## Results for point defects in crystals that contain aluminium: substitution energy, change in volume per atom, maximum gap near the Fermi level and distance to the site's neighbours

The following table gives calculated values of the substitution energy, change in volume per atom, maximum gap near the Fermi level and distance to the site's neighbours for 8 point defects in crystals that contain aluminium. All calculations were carried out with r2SCAN in VASP.

```
crystal     crystal structure                      defect  substitution energy (eV)  change in volume (%)  max. gap near the Fermi level (eV)  mean distance to neighbours (Å)
AlIn2Sb3                I-4m2  Pb-doped, cell of 30 atoms                     1.029                  2.64                               0.231                           2.9975
AlIn5As4P2                 Pm  Si-doped, cell of 24 atoms                     1.800                 -0.27                               0.426                           2.5632
Al3SbAsP                 P3m1  Sn-doped, cell of 24 atoms                     2.325                  2.91                               0.679                           2.5978
AlGa4Sb5                   Cm   P-doped, cell of 30 atoms                    -0.316                 -2.35                               0.689                           2.4267
Al4GaInAs6               C222  Sn-doped, cell of 24 atoms                     2.502                  2.41                               0.872                           2.6284
AlInAs2                  P3m1  Mg-doped, cell of 36 atoms                     0.375                  0.54                               1.078                           2.5955
ScAl2GaO6                  R3  Ge-doped, cell of 40 atoms                     6.205                  2.08                               3.185                           2.0842
ScAlO3                    R32  Ga-doped, cell of 40 atoms                     3.017                  0.80                               4.861                           2.0183
```

In most cases, a crystal with a larger distance to the site's neighbours than another had a smaller maximum gap near the Fermi level. This did not hold for Sn-doped Al4GaInAs6 and Si-doped AlIn5As4P2. The distance to the site's neighbours of Sn-doped Al4GaInAs6 was larger (2.6284 Å against 2.5632 Å), while its maximum gap near the Fermi level was larger (0.872 eV against 0.426 eV). Crystals that contain indium, of which there were 4, had a mean maximum gap near the Fermi level of 0.652 eV, compared with 2.353 eV for all others.

The defects were neutral, and their energies referred to atoms exchanged with the pure elements.